# The maximum zone-centre phonon frequency without LO shift, longitudinal speed of sound and Poisson's ratio of crystals that contain cobalt as calculated

Calculations with MEAM in LAMMPS supply the maximum zone-centre phonon frequency without LO shift, longitudinal speed of sound and Poisson's ratio of 6 crystals that contain cobalt, and the table collects the results.

| crystal | max. phonon at Γ, no LO shift (cm⁻¹) | longitudinal speed of sound (km/s) | Poisson's ratio |
|---|---|---|---|
| MnFeCoNi5 (Pmm2) | 304.24 | 5.87 | 0.309 |
| MnCo2Ni (Pmm2) | 285.52 | 5.79 | 0.327 |
| Fe2CoNi (P2/m) | 299.07 | 5.76 | 0.361 |
| CoCu (Amm2) | 254.99 | 5.49 | 0.336 |
| CoCu (Pmm2) | 259.29 | 5.42 | 0.325 |
| CoPt (Pmma) | 219.56 | 4.57 | 0.348 |

MnFeCoNi5 stands out with a maximum zone-centre phonon frequency without LO shift of 304.24 cm⁻¹, the highest in the table, while the maximum zone-centre phonon frequency without LO shift of CoPt, at 219.56 cm⁻¹, is the lowest. On the whole, the longitudinal speed of sound and the maximum zone-centre phonon frequency without LO shift rise together: where the longitudinal speed of sound is higher, the maximum zone-centre phonon frequency without LO shift is mostly higher too, with some exceptions. MnCo2Ni and Fe2CoNi run against this tendency. MnCo2Ni has the higher longitudinal speed of sound (5.79 km/s against 5.76 km/s), while its maximum zone-centre phonon frequency without LO shift of 285.52 cm⁻¹ is lower than the 299.07 cm⁻¹ of Fe2CoNi. The 3 crystals that contain nickel have a mean maximum zone-centre phonon frequency without LO shift of 296.28 cm⁻¹, compared with 244.61 cm⁻¹ for the remaining ones.